Below are 6 crystals of space group P6_3/mmc. For each one, UPET 0.3.1 calculations at the PET-OMAD-S level give the density, formation energy and mean nearest-neighbour distance shown.

```
crystal  density (g/cm³)  formation energy (eV/atom)  mean nearest-neighbour distance (Å)
Cu3Sn                9.3                      −0.023                                2.601
Nb2InC               8.4                      −0.504                                2.385
Nb2AlC               6.5                      −0.575                                2.341
Nb2GaC               7.8                      −0.606                                2.330
Ti3GeC2              5.5                      −0.948                                2.199
V2PC                 5.6                      −0.802                                2.137
```

In general, a higher density goes with a higher formation energy in this table. Compare Nb2GaC and Nb2AlC: the density is 7.8 g/cm³ for Nb2GaC and 6.5 g/cm³ for Nb2AlC, while the formation energy is −0.606 eV/atom and −0.575 eV/atom. So Nb2GaC has the higher density but a lower formation energy. The formation energy ranges from −0.948 eV/atom for Ti3GeC2 up to −0.023 eV/atom for Cu3Sn. Take the series Nb2AlC −0.575 eV/atom, Nb2GaC −0.606 eV/atom, Nb2InC −0.504 eV/atom: one element moves down its group, and the formation energy shows no uniform rise or fall.